This table holds calculated mean nearest-neighbour distance and surface energy for 11 films that contain ruthenium, obtained with PET-OMat-S in UPET.

| crystal | crystal structure | film | mean nearest-neighbour distance (Å) | surface energy (J/m²) |
|---|---|---|---|---|
| NiRuSi2(100) | Pmn2_1 | 4.5 Å | 2.31 | 1.846 |
| TaAlRu2(110) | Heusler | 8.7 Å | 2.62 | 2.629 |
| LiLa2RuO6(010) | P2_1/c | 11.6 Å | 2.03 | 1.050 |
| RuRe(10-10) | P-3m1 | 7.1 Å | 2.64 | 2.830 |
| ZnRuB4(110) | Pmm2 | 9.8 Å | 1.83 | 0.506 |
| Al3Ni2Ru(100) | Cmmm | 6.1 Å | 2.49 | 1.832 |
| CoRuSi2(100) | P2_1 | 13.7 Å | 2.32 | 2.409 |
| Al4CoRh2Ru(110) | P4mm | 6.2 Å | 2.52 | 1.973 |
| Rh5Ru(100) | C2/m | 5.7 Å | 2.63 | 2.409 |
| RuB2(100) | Pmmn | 14.2 Å | 1.90 | 2.378 |
| RuAs2(010) | Pnnm | 15.4 Å | 2.44 | 1.210 |

For surface energy, the extremes were RuRe(10-10) at 2.830 J/m² and ZnRuB4(110) at 0.506 J/m². On the whole, the mean nearest-neighbour distance rose with the surface energy, though not in every case. A counterexample was RuB2(100) compared with RuAs2(010). Its surface energy of 2.378 J/m² exceeded the 1.210 J/m² of RuAs2(010), but its mean nearest-neighbour distance of 1.90 Å was smaller than the 2.44 Å of RuAs2(010). The surface energy of Rh5Ru(100) (2.409 J/m²) was close to that of RuB2(100) (2.378 J/m²), yet their mean nearest-neighbour distance differed clearly, 2.63 Å against 1.90 Å.